Crystals of four elements: volume per atom and formation energy

These 15 crystals of four elements are listed with their volume per atom and formation energy, which we calculated with revPBE in SIESTA. Unlike the other columns, the mean atomic mass is fixed by the formula rather than calculated.

```json
[
  {"crystal": "HfTiW2O8", "structure": "Cmm2", "volume per atom (Å³)": 11.8, "mean atomic mass (u)": 60.2, "formation energy (eV/atom)": -2.370},
  {"crystal": "Sr2ZrTiO6", "structure": "P4/mmm", "volume per atom (Å³)": 13.6, "mean atomic mass (u)": 41.0, "formation energy (eV/atom)": -3.173},
  {"crystal": "LiY3Zn2Pd2", "structure": "R-3m", "volume per atom (Å³)": 23.3, "mean atomic mass (u)": 77.2, "formation energy (eV/atom)": -0.360},
  {"crystal": "YZnSiN3", "structure": "Cc", "volume per atom (Å³)": 12.9, "mean atomic mass (u)": 37.4, "formation energy (eV/atom)": -1.056},
  {"crystal": "Na2LiNbO4", "structure": "P-6m2", "volume per atom (Å³)": 13.5, "mean atomic mass (u)": 26.2, "formation energy (eV/atom)": -1.805},
  {"crystal": "InAgPCl", "structure": "P3m1", "volume per atom (Å³)": 28.6, "mean atomic mass (u)": 72.3, "formation energy (eV/atom)": -0.391},
  {"crystal": "Hg5Te2Se2S", "structure": "R3m", "volume per atom (Å³)": 32.1, "mean atomic mass (u)": 144.8, "formation energy (eV/atom)": -0.345},
  {"crystal": "Al3In3Co2Au2", "structure": "Pm", "volume per atom (Å³)": 18.7, "mean atomic mass (u)": 93.7, "formation energy (eV/atom)": -0.134},
  {"crystal": "Cd2Hg3Te3Se2", "structure": "Cm", "volume per atom (Å³)": 34.2, "mean atomic mass (u)": 136.7, "formation energy (eV/atom)": -0.400},
  {"crystal": "ZrSi5Ge5C", "structure": "Cm", "volume per atom (Å³)": 21.0, "mean atomic mass (u)": 50.6, "formation energy (eV/atom)": 0.088},
  {"crystal": "Al8Ni2PtRu", "structure": "C2", "volume per atom (Å³)": 15.4, "mean atomic mass (u)": 52.4, "formation energy (eV/atom)": -0.486},
  {"crystal": "CdBiS2Br", "structure": "C2/m", "volume per atom (Å³)": 27.3, "mean atomic mass (u)": 93.1, "formation energy (eV/atom)": -0.599},
  {"crystal": "Ti6TaNbSi8", "structure": "Fmmm", "volume per atom (Å³)": 15.3, "mean atomic mass (u)": 49.1, "formation energy (eV/atom)": -0.453},
  {"crystal": "Mg2ZnCdSe4", "structure": "Pm", "volume per atom (Å³)": 27.6, "mean atomic mass (u)": 67.8, "formation energy (eV/atom)": -0.973},
  {"crystal": "SrCaTi2O6", "structure": "Amm2", "volume per atom (Å³)": 12.3, "mean atomic mass (u)": 31.9, "formation energy (eV/atom)": -3.104}
]
```

Sort by volume per atom and the mean atomic mass mostly climbs along, though a few crystals step out of line. The trend fails for Sr2ZrTiO6 and HfTiW2O8. Sr2ZrTiO6 leads in volume per atom, 13.6 Å³ to 11.8 Å³, and yet its mean atomic mass of 41.0 u is lower than the 60.2 u of HfTiW2O8. The volume per atom spans from HfTiW2O8, at 11.8 Å³, to Cd2Hg3Te3Se2, at 34.2 Å³. Averaged over the 3 crystals that contain selenium, the volume per atom is 31.3 Å³, against 17.8 Å³ for the rest. Volumes from revPBE are usually slightly larger than measured ones, and densities correspondingly slightly lower. Calculations like these do not tell us whether all of these crystals can actually be made. Some of them exist only on paper.